Calculated values of lattice parameter a and Debye temperature are reported here for 6 crystals of space group Fm-3m that contain palladium. All calculations used EAM as implemented in LAMMPS.

```
crystal	a (Å)	elastic Debye temperature (K)
Ni7Pd	7.1612	419.47
Cu7Pd	7.3193	282.81
AlPd7	7.8178	281.66
Pd7W	7.8687	240.76
Cu6AuPd	7.4491	225.35
Au7Pd	8.1128	169.78
```

Lattice parameter a and Debye temperature tend to move in opposite directions here. Crystals with a larger lattice parameter a mostly show a lower Debye temperature. AlPd7 and Cu6AuPd do not follow this tendency. AlPd7 has the larger lattice parameter a (7.8178 Å against 7.4491 Å), but its Debye temperature is higher (281.66 K against 225.35 K). The highest Debye temperature in the table belongs to Ni7Pd (419.47 K), the lowest to Au7Pd (169.78 K).